Using GPAW 26.7.0 and PBEsol, I worked out the net spin moments per atom of 10 crystals that contain oxygen. The results are gathered in the table. All structures were first relaxed with r2SCAN, and the calculations start from those. I include the mean atomic mass for reference. It depends only on the formula.

| crystal | mean atomic mass (u) | net moment per atom (μB) |
|---|---|---|
| Ba2LaRuO6 (R-3) | 61.06 | 0.3 |
| Hf2TiMoO8 (Pmm2) | 52.40 | 0.2 |
| HfTiNbMoO8 (P2) | 45.27 | 0.2 |
| MnSeO4 (Cmcm) | 32.98 | 0.8 |
| Cr2CoO4 (spinel) | 32.42 | 0.9 |
| MnZnC2O6 (R-3) | 24.03 | 0.5 |
| Li7Mn4CoO12 (C2) | 21.64 | 0.6 |
| CrHO2 (Cmcm) | 21.25 | 0.8 |
| LiVPO5 (Pnma) | 21.11 | 0.1 |
| Be3CoO4 (I-42m) | 18.75 | 0.4 |

In this table I find no clear connection between the mean atomic mass and the net spin moment per atom. Cr2CoO4 has the largest net spin moment per atom here (0.9 μB), while LiVPO5 sits at the other end with 0.1 μB.